# Calculated minimum direct gaps of crystals that contain carbon

Given: the minimum direct gaps of 8 crystals that contain carbon, as calculated with rSCAN in Quantum ESPRESSO. A separate method, PBE, was used to relax the structures first. Unlike the other columns, the mean atomic mass comes from the formula, not from the calculations.

```json
[
  {"crystal": "Ag2CO3", "structure": "P2_1/m", "mean atomic mass (u)": 45.96, "minimum direct gap (eV)": 1.473},
  {"crystal": "SrC2", "structure": "C2/c", "mean atomic mass (u)": 37.21, "minimum direct gap (eV)": 3.015},
  {"crystal": "TiC", "structure": "zinc blende", "mean atomic mass (u)": 29.94, "minimum direct gap (eV)": 0.698},
  {"crystal": "AlAgB4C4", "structure": "P2/m", "mean atomic mass (u)": 22.61, "minimum direct gap (eV)": 0.667},
  {"crystal": "SiC", "structure": "zinc blende", "mean atomic mass (u)": 20.05, "minimum direct gap (eV)": 5.061},
  {"crystal": "SiC", "structure": "P3m1", "mean atomic mass (u)": 20.05, "minimum direct gap (eV)": 3.301},
  {"crystal": "SiC", "structure": "wurtzite", "mean atomic mass (u)": 20.05, "minimum direct gap (eV)": 4.410},
  {"crystal": "CO2", "structure": "Pna2_1", "mean atomic mass (u)": 14.67, "minimum direct gap (eV)": 8.593}
]
```

As a tendency, the mean atomic mass is lower where the minimum direct gap is larger. The tendency does not hold for Ag2CO3 against AlAgB4C4. With a minimum direct gap of 1.473 eV against 0.667 eV, Ag2CO3 still has a mean atomic mass of 45.96 u, which is higher than the 22.61 u of AlAgB4C4. The largest minimum direct gap belongs to CO2, at 8.593 eV, and the smallest minimum direct gap to AlAgB4C4, at 0.667 eV.